## Table of bulk modulus, mean nearest-neighbour distance, Grüneisen parameter and entropy at 298 K for crystals of space group Cm

The calculations covered 15 crystals of space group Cm. They were done in VASP with PBEsol. The table records the bulk modulus, mean nearest-neighbour distance, Grüneisen parameter and entropy at 298 K for each.

| crystal | bulk modulus (GPa) | mean nearest-neighbour distance (Å) | Grüneisen parameter at 300 K | entropy at 298 K (J/(K·mol of atoms)) |
|---|---|---|---|---|
| Tl2Bi2Te3Se | 36.2 | 3.089 | 1.7 | 54 |
| Mg6SbAs3 | 53.1 | 2.677 | 1.7 | 34 |
| GaAlN2 | 195.9 | 1.908 | 0.8 | 13 |
| Ba2Mg4SbAs3 | 46.0 | 2.834 | 1.3 | 36 |
| B2PN | 228.8 | 1.672 | 0.9 | 8 |
| Ba2Mg4Bi3As | 38.0 | 2.948 | 1.3 | 41 |
| Tl2Bi2TeSe3 | 39.3 | 3.019 | 1.7 | 52 |
| Al3InN4 | 181.3 | 1.920 | 0.7 | 14 |
| Cd4TeS3 | 53.9 | 2.564 | 0.4 | 40 |
| CsRb3Pd2C4 | 34.2 | 2.169 | 1.2 | 37 |
| AlIn3N4 | 148.2 | 2.021 | 0.7 | 20 |
| Ca2Mg3CdSb4 | 43.3 | 2.917 | 1.3 | 38 |
| Y2Tl2TeS3 | 43.9 | 2.875 | 1.7 | 42 |
| Nb2As3P | 146.8 | 2.534 | 1.3 | 27 |
| Mg4TeSe3 | 44.2 | 2.597 | 0.4 | 35 |

Of all the crystals, B2PN reached the highest bulk modulus: 228.8 GPa. CsRb3Pd2C4 had the lowest bulk modulus: 34.2 GPa. A higher entropy at 298 K generally went with a lower bulk modulus. This was a tendency, not a strict rule. The tendency failed for Y2Tl2TeS3 and CsRb3Pd2C4. Y2Tl2TeS3 had a higher entropy at 298 K (42 J/(K·mol of atoms) against 37 J/(K·mol of atoms)). But its bulk modulus of 43.9 GPa was higher than the 34.2 GPa of CsRb3Pd2C4. Among the crystals that contain nitrogen, 4 in all, the bulk modulus averaged 188.6 GPa. The remaining crystals averaged 52.6 GPa.